Computed density and mean nearest-neighbour distance of selected crystals of space group Pm

This table reports calculated density and mean nearest-neighbour distance for 15 crystals of space group Pm. The calculations used PBE in VASP 6.6.1.

| crystal | density (g/cm³) | mean nearest-neighbour distance (Å) |
|---|---|---|
| AlGaBi4Sb6 | 7.0 | 2.868 |
| Mg3CdHg2Te6 | 5.3 | 2.834 |
| In2CuAg3Sn2 | 8.2 | 2.816 |
| Ga3InSb4 | 5.3 | 2.710 |
| Zn3Cd3Te2Se2S2 | 5.1 | 2.507 |
| ZnCd2NiSe4 | 5.4 | 2.483 |
| Pt3RuSi3Ge | 11.4 | 2.439 |
| Pt8Si3Ge | 15.6 | 2.404 |
| Ga3InP4 | 4.2 | 2.402 |
| Ni3PtSiGe3 | 9.0 | 2.381 |
| Mn2Cu4SiGeS8 | 3.9 | 2.259 |
| Mg2Zn3CdO6 | 5.9 | 2.146 |
| Y3Al3Sb2N8 | 5.0 | 2.023 |
| Ni3OsB4 | 9.8 | 1.981 |
| Si4GeC3 | 3.5 | 1.855 |

The density of Pt8Si3Ge, 15.6 g/cm³, is the highest density in the set. At the other end lies Si4GeC3, with 3.5 g/cm³. No clear relation between density and mean nearest-neighbour distance is apparent in this table. The 3 crystals that contain platinum have a mean density of 12.0 g/cm³, the others one of 5.7 g/cm³.

PBE usually gives volumes slightly larger than measured, and hence densities slightly too low. These calculations do not settle whether all the crystals considered can be made, and several exist only on paper.